**Computed band gaps of crystals that contain rubidium**

This table holds calculated band gaps for 8 crystals that contain rubidium. The calculations used LDA and were run in FLEUR MaX-R8.1. For the structures, I used the result of a relaxation with PBEsol done before these runs. The mean atomic mass column is derived from the formulas, not from the calculations.

| crystal | mean atomic mass (u) | band gap (eV) |
|---|---|---|
| Rb3Sb (P6_3/mmc) | 95 | 0.00 |
| RbLaO2 (R-3m) | 64 | 3.27 |
| RbMnSb (P4/nmm) | 87 | 0.00 |
| CsRbSnI2Br4 (I-4m2) | 101 | 0.45 |
| Rb2HfCl6 (Fm-3m) | 62 | 3.89 |
| RbAuSe (Cmcm) | 120 | 1.56 |
| Rb2S (antifluorite) | 68 | 1.79 |
| RbF (rock salt) | 52 | 5.38 |

The mean atomic mass and the band gap tend to move in opposite directions in this set. Against this trend, RbAuSe has a band gap of 1.56 eV, which is larger than the 0.00 eV of RbMnSb, although its mean atomic mass of 120 u is higher than the 87 u of RbMnSb. With LDA, calculated band gaps usually come out smaller than the measured values.